**Table of change in volume per atom and distance to the site's neighbours, point defects in crystals that contain nitrogen**

Calculated values of change in volume per atom and distance to the site's neighbours follow for 15 point defects in crystals that contain nitrogen. Method: GFN1-xTB. Program: tblite 0.8.0.

| crystal | crystal structure | defect | change in volume (%) | mean distance to neighbours (Å) |
|---|---|---|---|---|
| B2AsN | C2/m | 12.5% O, +3% biaxial strain in the (010) plane | 0.4 | 1.577 |
| BN | Cmc2_1 | C-doped, +1% biaxial strain in the (11-20) plane, cell of 32 atoms | 0.3 | 1.584 |
| B5PN4 | R3m | 25% C | 1.4 | 1.624 |
| B7P3N4 | R3m | 25% C | 0.8 | 1.669 |
| Si5SnN8 | Pm | 12.5% O | 3.7 | 1.683 |
| TiVCN | R3m | 25% O | 0.5 | 2.073 |
| V2CN | P4/mmm | B-doped, cell of 32 atoms | 0.2 | 2.079 |
| ScTi3N4 | Cmmm | 6.25% C | 0.6 | 2.107 |
| SiN2 | Pa-3 | Tl-doped, cell of 48 atoms | 2.9 | 2.142 |
| HfTi4N5 | I4/m | 16.7% Zr | 0.0 | 2.144 |
| Ti5C2N3 | I4/mmm | 10% Hf | 1.2 | 2.166 |
| Ti5CN4 | R-3m | 8.33% O | 0.7 | 2.177 |
| Ga3InN4 | Amm2 | 8.33% Pb, −0.5% biaxial strain in the (010) plane | 1.6 | 2.217 |
| Ti2CN | P-3m1 | 25% Hf | 4.8 | 2.217 |
| Al2Ga4As5N | Pm | Ge-doped, cell of 24 atoms | 0.1 | 2.440 |

- The distance to the site's neighbours of Ge-doped Al2Ga4As5N is the largest in the set (2.440 Å). The distance to the site's neighbours of B2AsN with 12.5% O is the smallest (1.577 Å).
- There is no clear trend between the change in volume per atom and the distance to the site's neighbours here.
- Grouped by whether they contain boron: mean distance to the site's neighbours is 1.614 Å for the 4 that do and 2.131 Å for those that do not.